**Calculated minimum direct gaps of crystals of three elements**

The table below lists the minimum direct gaps of 10 crystals of three elements, as calculated with HSEsol in VASP. The structures used here had previously been relaxed with PBEsol. The column of mean atomic mass followed from the formula alone and was not part of the calculated results.

| crystal | minimum direct gap (eV) | mean atomic mass (u) |
|---|---|---|
| Li3PO4 (Pmn2_1) | 7.98 | 14.47 |
| LaYO3 (P-3m1) | 5.42 | 55.16 |
| HfTiO4 (Pnc2) | 4.80 | 48.39 |
| Sc2InN3 (P-3m1) | 3.33 | 41.13 |
| LaScO3 (P-6m2) | 3.32 | 46.37 |
| NaInS2 (R-3m) | 2.98 | 50.48 |
| ZrCoAs (half-Heusler) | 2.73 | 75.03 |
| BaMg2As2 (P-3m1) | 2.21 | 67.16 |
| YbMg2Sb2 (P-3m1) | 2.00 | 93.04 |
| Tl2CdTe4 (I-4) | 0.41 | 147.37 |

No crystal in the table exceeded Li3PO4 in minimum direct gap (7.98 eV), and none fell below Tl2CdTe4 (0.41 eV). The mean atomic mass and the minimum direct gap generally moved in opposite directions: a higher mean atomic mass mostly went with a smaller minimum direct gap.

Compared with LaScO3, LaYO3 had a higher mean atomic mass, 55.16 u against 46.37 u, and yet a larger minimum direct gap, 5.42 eV against 3.32 eV, contrary to the tendency. The 4 crystals that contain oxygen had a mean minimum direct gap of 5.38 eV, compared with 2.28 eV for the others.